### Calculated elastic constant C13, lattice parameter a and elastic constant C11 for crystals of space group P6/mmm that contain mercury

Below you find the elastic constant C13, lattice parameter a and elastic constant C11 of 7 crystals of space group P6/mmm that contain mercury. None of these values were measured. They were calculated with PBEsol in VASP.

```
crystal  C13 (GPa)  a (Å)  C11 (GPa)
Hg2Pb         46.6  5.074      67.43
NaHg2         17.2  5.063      64.47
LaHg2         44.0  5.021     138.29
SrHg2         22.3  4.975      85.30
CaHg2         22.2  4.903     108.26
YHg2          46.1  4.848     156.66
LiHgC12       -0.4  4.285     667.01
```

- Now compare the lattice parameter a with the elastic constant C11. Crystals with a larger lattice parameter a mostly have a lower elastic constant C11. This is a tendency, not a strict rule.
- Take Hg2Pb and NaHg2 as a counterexample. Their lattice parameter a values are 5.074 Å and 5.063 Å. Their elastic constant C11 values are 67.43 GPa and 64.47 GPa. So Hg2Pb has the larger lattice parameter a, but its elastic constant C11 is higher.
- The lattice parameter a is largest for Hg2Pb. Its value is 5.074 Å. The lattice parameter a is smallest for LiHgC12. Its value is 4.285 Å.